Table of density, formation energy and volume per atom for crystals of two elements

The table below gives the density, formation energy and volume per atom for 15 crystals of two elements, all of them calculated with LDA in GPAW.

| crystal | structure | density (g/cm³) | formation energy (eV/atom) | volume per atom (Å³) |
|---|---|---|---|---|
| Al3Ag5 | C2 | 8.25 | -0.087 | 15.61 |
| TiNi3 | Cu3Au type | 8.52 | -0.526 | 10.91 |
| PtBi2 | CdI2 type | 13.28 | -0.213 | 25.56 |
| Hf2Ta3 | C2/m | 16.16 | 0.094 | 18.50 |
| ZrAs | wurtzite | 5.47 | -0.362 | 25.20 |
| ScAl3 | Cu3Au type | 3.18 | -0.505 | 16.42 |
| Ge7Sn | Pmm2 | 5.52 | 0.034 | 23.60 |
| Ta3Mo5 | Im-3m | 13.50 | -0.162 | 15.72 |
| GaBi | NiAs type | 9.33 | 0.098 | 24.81 |
| CuS2 | Pa-3 | 4.68 | -0.305 | 15.09 |
| ZnSe | NiAs type | 6.73 | -0.390 | 17.82 |
| CuW | Cmme | 15.31 | 0.229 | 13.42 |
| GaS | P6_3/mmc | 4.06 | -0.726 | 20.82 |
| HgS | P6_3/mmc | 8.07 | -0.196 | 23.94 |
| AgPt3 | Cu3Au type | 19.29 | 0.024 | 14.92 |

I find the largest volume per atom for PtBi2 (25.56 Å³) and the smallest volume per atom for TiNi3 (10.91 Å³). I see no systematic connection between the density and the volume per atom in these data. Dividing the mean atomic mass in u by the volume per atom in Å³ gives the density in u/Å³, and a factor of 1.6605 converts this to g/cm³. With volumes per atom of 25.56 Å³ and 25.20 Å³, PtBi2 and ZrAs are almost alike in this respect. Their densities, however, are distinctly different: 13.28 g/cm³ and 5.47 g/cm³.